# Crystals that contain boron: longitudinal speed of sound and density

For 13 crystals that contain boron, the table gives the longitudinal speed of sound and density as calculated with PET-OMat-S in UPET.

| crystal | structure | longitudinal speed of sound (km/s) | density (g/cm³) |
|---|---|---|---|
| B4PN3 | P-43m | 13.70 | 3.3 |
| ScVB2 | P2_1/m | 8.89 | 4.5 |
| Al2B2AsP3 | Amm2 | 8.06 | 3.0 |
| AlB3As2P2 | Fmm2 | 7.92 | 3.8 |
| Ga5BAs6 | P3m1 | 4.87 | 5.1 |
| WMoB | P3m1 | 5.86 | 12.4 |
| AlB2PN2 | P3m1 | 9.55 | 3.1 |
| Hf3Nb3B4 | Amm2 | 5.75 | 10.4 |
| InBPN | R3m | 6.48 | 5.0 |
| FeCoB2 | Pmma | 8.00 | 7.2 |
| Nb4BP2N | P-3m1 | 7.03 | 6.8 |
| HfTiB2 | P4/mmm | 5.56 | 7.9 |
| CoPdB2 | I-4m2 | 6.28 | 8.4 |

On the whole, the density is lower where the longitudinal speed of sound is higher. Compare CoPdB2 and Ga5BAs6: the longitudinal speed of sound of CoPdB2 is higher (6.28 km/s against 4.87 km/s), but its density is higher (8.4 g/cm³ against 5.1 g/cm³).

Likewise, FeCoB2 has a higher longitudinal speed of sound than InBPN (8.00 km/s against 6.48 km/s), yet its density is higher, at 7.2 g/cm³ against 5.0 g/cm³. The density ranges from 3.0 g/cm³ for Al2B2AsP3 to 12.4 g/cm³ for WMoB. With 8.06 km/s and 8.00 km/s, Al2B2AsP3 and FeCoB2 are close in longitudinal speed of sound, while their density is clearly apart (3.0 g/cm³ and 7.2 g/cm³).